Table of formation energy, minimum direct gap and effective electron mass for crystals of space group C2/m

This table contains 11 crystals of space group C2/m with their formation energy, minimum direct gap and effective electron mass, calculated with PBE in GPAW 26.7.0.

| crystal | formation energy (eV/atom) | minimum direct gap (eV) | electron mass (mₑ) |
|---|---|---|---|
| HfPt2SnS8 | −0.620 | 0.9 | 0.382 |
| NaAg4Br5 | −0.637 | 1.2 | 0.221 |
| Na2In2S3 | −0.854 | 1.4 | 0.250 |
| YSc2In2N5 | −0.942 | 1.5 | 0.503 |
| Hf2In2O7 | −2.447 | 2.6 | 0.474 |
| In2Si2O7 | −2.182 | 2.7 | 0.351 |
| Mg2As2O7 | −1.794 | 3.1 | 0.399 |
| Mg5ZnO6 | −2.452 | 3.5 | 0.326 |
| Zr3Hf2O10 | −3.385 | 3.6 | 0.905 |
| Sr2ZrSnO6 | −2.770 | 3.8 | 0.497 |
| Cs2BrCl | −1.950 | 4.4 | 0.405 |

Formation energy: maximum −0.620 eV/atom for HfPt2SnS8, minimum −3.385 eV/atom for Zr3Hf2O10. Formation energy and minimum direct gap tend to move in opposite directions across the table. One exception: formation energy is −1.950 eV/atom for Cs2BrCl and −2.452 eV/atom for Mg5ZnO6, while minimum direct gap is 4.4 eV for Cs2BrCl and 3.5 eV for Mg5ZnO6, so the minimum direct gap of Cs2BrCl is larger despite its higher formation energy. A further exception is Mg2As2O7, which has the higher formation energy (−1.794 eV/atom against −2.447 eV/atom for Hf2In2O7), yet its minimum direct gap is larger than that of Hf2In2O7 (3.1 eV against 2.6 eV). Crystals that contain oxygen (6 entries) have a mean formation energy of −2.505 eV/atom, the others one of −1.001 eV/atom.